**Calculated volume per atom, c-axis Drude plasma energy and c-axis product of resistivity and mean free path of crystals that contain antimony**

Below are the calculated volume per atom, c-axis Drude plasma energy and c-axis product of resistivity and mean free path of 6 crystals that contain antimony. All values were obtained with r2SCAN in the unnamed plane-wave code.

| crystal | volume per atom (Å³) | c-axis Drude plasma energy (eV) | c-axis product of resistivity and mean free path (×10⁻¹⁶ Ω m²) |
|---|---|---|---|
| In2Ni3Sb (P6/mmm) | 17.04 | 6.69 | 7.70 |
| LaAl2Sb2 (P-3m1) | 27.20 | 3.67 | 23.69 |
| Al2SbP (R-3m) | 19.55 | 5.75 | 16.24 |
| Cu2AgSb (P-6m2) | 17.83 | 7.51 | 7.89 |
| InAu2SnSb (P3m1) | 24.46 | 7.62 | 9.56 |
| InAu2PdSb (P3m1) | 21.70 | 4.70 | 17.48 |

At 27.20 Å³, the volume per atom of LaAl2Sb2 is the largest in the set. That of In2Ni3Sb, 17.04 Å³, is the smallest. In most cases, a larger volume per atom goes with a larger c-axis product of resistivity and mean free path. The tendency does not hold for InAu2SnSb and Al2SbP. The volume per atom of InAu2SnSb is larger, 24.46 Å³ against 19.55 Å³, but its c-axis product of resistivity and mean free path, 9.56 ×10⁻¹⁶ Ω m², is smaller than that of Al2SbP, 16.24 ×10⁻¹⁶ Ω m².